### Results for films with (110) faces: band gap, ionisation energy, surface energy and electron affinity

The table lists the band gap, ionisation energy, surface energy and electron affinity of 6 films with (110) faces. All values come from calculations with PBE in SIESTA.

```
crystal          crystal structure    film  band gap (eV)  ionisation energy (eV)  surface energy (J/m²)  electron affinity (eV)
HfSiO4(110)               I4_1/amd   7.0 Å          4.198                   7.745                  1.312                   3.547
Cs2SnI4Br2(110)               Imm2  20.6 Å          0.586                   5.647                  0.059                   5.061
AlCuTe2(110)                 I-42d   4.3 Å          1.898                   5.322                  0.317                   3.423
Ba2YTaO6(110)                Fm-3m   6.0 Å          2.529                   4.673                  1.302                   2.144
Pb2TeS(110)                 P4/mmm  12.6 Å          0.714                   4.557                  0.100                   3.844
InSb(110)              zinc blende  18.8 Å          0.289                   4.385                  0.391                   4.096
```

Of all entries, HfSiO4(110) has the largest band gap (4.198 eV) and InSb(110) the smallest band gap (0.289 eV). Crystals with a larger band gap tend to have a smaller electron affinity, though not in every case. Against the trend, the electron affinity of HfSiO4(110) is larger than that of AlCuTe2(110), 3.547 eV against 3.423 eV, although its band gap is larger, 4.198 eV against 1.898 eV.